Comparing density, maximum zone-centre phonon frequency without LO shift and volume per atom across crystals that contain antimony

For this part of the report we calculated the density, maximum zone-centre phonon frequency without LO shift and volume per atom of 16 crystals that contain antimony using PBEsol in Quantum ESPRESSO, and the results are collected in the table.

\begin{tabular}{lrrr}
\hline
crystal & density (g/cm³) & max. phonon at Γ, no LO shift (cm⁻¹) & volume per atom (Å³) \\
\hline
NbSbO4 (Cmmm) & 5.800 & 674.3 & 13.296 \\
B2SbP (P-4m2) & 5.013 & 702.3 & 14.440 \\
AlB2SbP2 (I-4m2) & 3.913 & 655.4 & 16.430 \\
AlB4Sb4N (R3m) & 5.713 & 835.9 & 16.606 \\
InBSbN (R3m) & 6.345 & 893.4 & 17.103 \\
Ir2Sb (antifluorite) & 15.543 & 229.3 & 18.026 \\
BSi2Sb (I-42d) & 4.295 & 703.6 & 18.244 \\
Al2SbP (R-3m) & 4.447 & 307.4 & 19.297 \\
GaBSbAs (P3m1) & 5.926 & 712.3 & 19.420 \\
ZrSb (rock salt) & 7.343 & 206.4 & 24.082 \\
GaCdSbSe (R3m) & 5.628 & 223.4 & 28.243 \\
YSb (rock salt) & 6.120 & 168.8 & 28.581 \\
In3SbAsP (Imm2) & 5.425 & 285.2 & 29.184 \\
MgSiSb2 (I-42d) & 4.116 & 335.7 & 29.843 \\
Ga3InSb4 (P-43m) & 5.623 & 206.8 & 29.937 \\
Ba2AgSb (Heusler) & 6.123 & 94.3 & 34.191 \\
\hline
\end{tabular}

Most of the time, the crystals whose maximum zone-centre phonon frequency without LO shift is higher are the ones whose volume per atom is smaller. InBSbN and NbSbO4 depart from this pattern. The maximum zone-centre phonon frequency without LO shift is higher for InBSbN (893.4 cm⁻¹) than for NbSbO4 (674.3 cm⁻¹), yet the volume per atom of InBSbN, at 17.103 Å³, is larger than the 13.296 Å³ found for NbSbO4. The same thing happens with GaBSbAs and AlB2SbP2. Even though GaBSbAs has the higher maximum zone-centre phonon frequency without LO shift, at 712.3 cm⁻¹ versus 655.4 cm⁻¹, its volume per atom is larger: 19.420 Å³ for GaBSbAs and 16.430 Å³ for AlB2SbP2. The 6 crystals that contain boron have a mean maximum zone-centre phonon frequency without LO shift of 750.5 cm⁻¹, compared with 273.2 cm⁻¹ for the others.